**Calculated surface energy and band gap for films that contain tellurium**

Each row is one of 7 films that contain tellurium. The columns hold the surface energy and band gap. We calculated them in GPAW with PBEsol.

| crystal | crystal structure | film | surface energy (J/m²) | band gap (eV) |
|---|---|---|---|---|
| AlCuTe2(110) | I-42d | 8.5 Å | 0.4 | 0.85 |
| MgCdTe2(110) | I-42d | 4.6 Å | 0.3 | 2.39 |
| SiTe2(110) | I-42d | 11.1 Å | 0.5 | 0.96 |
| FeTe2(010) | Pnnm | 12.3 Å | 1.1 | 0.00 |
| Zn2TeS(11-20) | R3m | 6.1 Å | 0.3 | 1.72 |
| Pd2TeSe3(100) | P2_1 | 18.9 Å | 0.4 | 0.00 |
| KInTe2(101) | I4/mcm | 5.5 Å | 0.2 | 1.85 |

Crystals with a larger band gap tend to have a lower surface energy. The tendency does not always hold. For SiTe2(110) the band gap is 0.96 eV, for Pd2TeSe3(100) it is 0.00 eV. The surface energy of SiTe2(110) is 0.5 J/m², which is higher than the 0.4 J/m² of Pd2TeSe3(100). The surface energy spans a range from 0.2 J/m² for KInTe2(101) to 1.1 J/m² for FeTe2(010).